Listed here are 11 crystals of space group P-1 together with their formation energy and band gap, as calculated in VASP at the rVV10 level. Whether each of these crystals can actually be made is not settled by such calculations. Some are known only on paper.

| crystal | formation energy (eV/atom) | band gap (eV) |
|---|---|---|
| TiVMo2S8 | -0.94 | 0.00 |
| H16Se2C11 | -0.08 | 1.21 |
| H2C7O6 | -0.26 | 1.80 |
| ZrHfTi2S8 | -1.55 | 0.28 |
| Te6H2C7 | 0.63 | 0.15 |
| H16C11O2 | -0.21 | 2.71 |
| H2Se6C7 | 0.47 | 0.70 |
| CoAuH4O4 | -0.84 | 0.00 |
| H27SeC17 | -0.17 | 2.40 |
| Te2H16C11 | -0.04 | 0.22 |
| H27C17S | -0.18 | 2.55 |

Crystals that contain carbon, of which there are 8, have a mean band gap of 1.47 eV. The rest average 0.09 eV. Within this set, the formation energy and the band gap vary largely independently of each other.